We compute the formation energy, lattice parameter a, lattice parameter b and minimum optical phonon frequency of 9 crystals of space group Immm that contain nitrogen with MACE-MPA-0, using MACE, and collect the results in the table below.

| crystal | formation energy (eV/atom) | a (Å) | b (Å) | min. optical phonon at Γ (cm⁻¹) |
|---|---|---|---|---|
| Nb2MoN3 | -0.652 | 3.129 | 4.4222 | -180.3 |
| Nb2WCN2 | -0.529 | 3.155 | 4.4305 | -65.8 |
| Hf2SeN2 | -1.664 | 3.576 | 4.1315 | 32.4 |
| Sc2AlN3 | -1.632 | 3.089 | 4.4507 | 108.4 |
| GaIn2N3 | 0.201 | 3.217 | 4.5858 | -156.5 |
| ZrTi2N3 | -1.707 | 3.098 | 4.4039 | 138.4 |
| Lu2In3N5 | -0.642 | 3.344 | 4.7210 | 86.3 |
| LuBi2N3 | -0.132 | 3.551 | 4.9150 | -230.6 |
| HfV4N5 | -1.176 | 3.011 | 4.1964 | -98.2 |

A higher formation energy mostly goes with a lower minimum optical phonon frequency in this set. Nb2WCN2 and Nb2MoN3 illustrate a departure: the formation energy is -0.529 eV/atom for Nb2WCN2 and -0.652 eV/atom for Nb2MoN3, but the minimum optical phonon frequency of Nb2WCN2 (-65.8 cm⁻¹) is higher than that of Nb2MoN3 (-180.3 cm⁻¹). The table spans minimum optical phonon frequency values between -230.6 cm⁻¹, for LuBi2N3, and 138.4 cm⁻¹, for ZrTi2N3.

We list imaginary phonon frequencies as negative numbers. Any negative entry therefore indicates that the structure is unstable in the form given.